### Outward shift of the neighbours and density of states near the Fermi level computed for point defects in crystals that contain lithium

We used GPAW with r2SCAN to calculate the outward shift of the neighbours and density of states near the Fermi level of 12 point defects in crystals that contain lithium, and the table summarizes what came out.

```
crystal     crystal structure                                                       defect  mean outward shift of neighbours (Å)  DOS within 0.4 eV of the Fermi level (states/eV per atom)
LiPd2Ge               Heusler                          Pd-on-Ge antisite, cell of 32 atoms                                  0.12                                                       0.42
Li3In                  I4/mmm                                 In vacancy, cell of 31 atoms                                  0.03                                                       0.36
Li2AuGe                 F-43m                          Li-on-Au antisite, cell of 32 atoms                                  0.00                                                       0.25
Li2Ga2SiGe              P-4m2                          Ga-on-Si antisite, cell of 24 atoms                                  0.00                                                       0.10
LiZn2Ru               Heusler                          Ru-on-Li antisite, cell of 32 atoms                                  0.00                                                       0.56
LiGa                    Fd-3m                          Ga-on-Li antisite, cell of 32 atoms                                 -0.01                                                       0.15
Li2AlAg                 F-43m  Ag-on-Li antisite (next to 4 Al and 4 Li), cell of 32 atoms                                 -0.02                                                       0.31
Li3Ag                   Fm-3m                                 Ag vacancy, cell of 31 atoms                                 -0.05                                                       0.34
Li2Si                    R-3m                  Li vacancy (11-fold site), cell of 23 atoms                                 -0.07                                                       0.17
Li3Pb                   Fm-3m         Li vacancy (next to 4 Li and 4 Pb), cell of 31 atoms                                 -0.14                                                       0.33
Li2GaRh                 F-43m         Li vacancy (next to 4 Ga and 4 Li), cell of 31 atoms                                 -0.15                                                       0.32
Li                        bcc                                 Li vacancy, cell of 31 atoms                                 -0.19                                                       0.44
```

Across this set, knowing the density of states near the Fermi level of a crystal says little about its outward shift of the neighbours. Averaged over the 3 crystals that contain germanium, the outward shift of the neighbours is 0.04 Å, whereas the remaining crystals average -0.07 Å. Across the table, the outward shift of the neighbours ranges from -0.19 Å for the Li vacancy in Li to 0.12 Å for the Pd-on-Ge antisite in LiPd2Ge.